Refractive index and band gap of crystals that contain caesium

Here you will find 8 crystals that contain caesium, each with its refractive index and band gap. None of these values are measured. They come from PBEsol calculations run in VASP 6.6.1. Keep in mind that these calculations say nothing about whether each crystal can be made. Some have never been made and exist only on paper.

| crystal | long-wavelength refractive index | band gap (eV) |
|---|---|---|
| Cs2Pd3S4 (Fmmm) | 2.543 | 1.294 |
| Cs3RbO4 (C2) | 1.781 | 1.720 |
| Cs4IClF2 (P4/m) | 1.671 | 3.185 |
| Cs2PtCl4 (P4/mmm) | 1.653 | 2.067 |
| CsKSnCl6 (F-43m) | 1.723 | 2.494 |
| CsNa3F4 (Pm-3m) | 1.443 | 3.571 |
| Cs2NaLaBr2Cl4 (I4/mmm) | 1.702 | 4.665 |
| Cs2GeF6 (P-3m1) | 1.514 | 6.119 |

As a rule, the refractive index is lower where the band gap is larger. This is a tendency, not a strict law. Cs2NaLaBr2Cl4 and Cs2PtCl4 go against this tendency. Cs2NaLaBr2Cl4 has the larger band gap of the two (4.665 eV against 2.067 eV), yet its refractive index (1.702) is higher than that of Cs2PtCl4 (1.653). Averaging the refractive index over the 3 crystals that contain fluorine gives 1.543. The same average over the other crystals gives 1.880. Cs2Pd3S4 has the highest refractive index in the table, at 2.543. The lowest refractive index belongs to CsNa3F4, at 1.443.